# Calculated densities for crystals of space group Pmmm that contain copper

This table collects calculated densities for 10 crystals of space group Pmmm that contain copper. The method throughout is PBE, and the program is VASP. The mean atomic mass needs no calculation of this kind, since it is fixed by the formula of each crystal.

```
crystal      mean atomic mass (u)  density (g/cm³)
ZnAlCuBi2                  114.77              8.0
Cu3Pt3Si2                  104.01             12.7
TiTaCu2                     88.98             10.0
ZnGaCuSb2                   88.43              6.6
Cu5Pt                       85.47             11.2
Cu3Ru                       72.93              9.6
Al4NiCu2Pt                  61.10              7.6
Sc2Cu3Ru3C2                 60.78              7.6
Sr2InCu3O7                  45.59              6.0
MgZnCu2O4                   35.10              6.0
```

Broadly, the density follows the mean atomic mass: a higher mean atomic mass mostly goes with a higher density. Compare ZnAlCuBi2 with Cu5Pt: the mean atomic mass of ZnAlCuBi2 is higher (114.77 u against 85.47 u), while its density is lower (8.0 g/cm³ against 11.2 g/cm³). This runs against the tendency. ZnAlCuBi2 has heavier atoms than Cu5Pt and is still less dense. The larger volume per atom of ZnAlCuBi2, 23.92 Å³ compared with 12.70 Å³, accounts for this, since density is mean atomic mass divided by volume per atom. The same departure from the tendency also appears for ZnGaCuSb2 and Cu3Ru: the mean atomic mass of ZnGaCuSb2 is higher (88.43 u versus 72.93 u), but its density is lower, at 6.6 g/cm³ compared with 9.6 g/cm³. For ZnGaCuSb2, the heavier atoms would by themselves give a higher density than for Cu3Ru. Its atoms, however, take up more room (22.09 Å³ per atom against 12.60 Å³), and this is what makes ZnGaCuSb2 the less dense of the two. The mean atomic mass hardly differs between TiTaCu2 and ZnGaCuSb2, at 88.98 u and 88.43 u. Their densities, 10.0 g/cm³ and 6.6 g/cm³, differ clearly. For the 3 crystals that contain platinum, the mean density comes to 10.5 g/cm³. The remaining crystals give a mean of 7.7 g/cm³.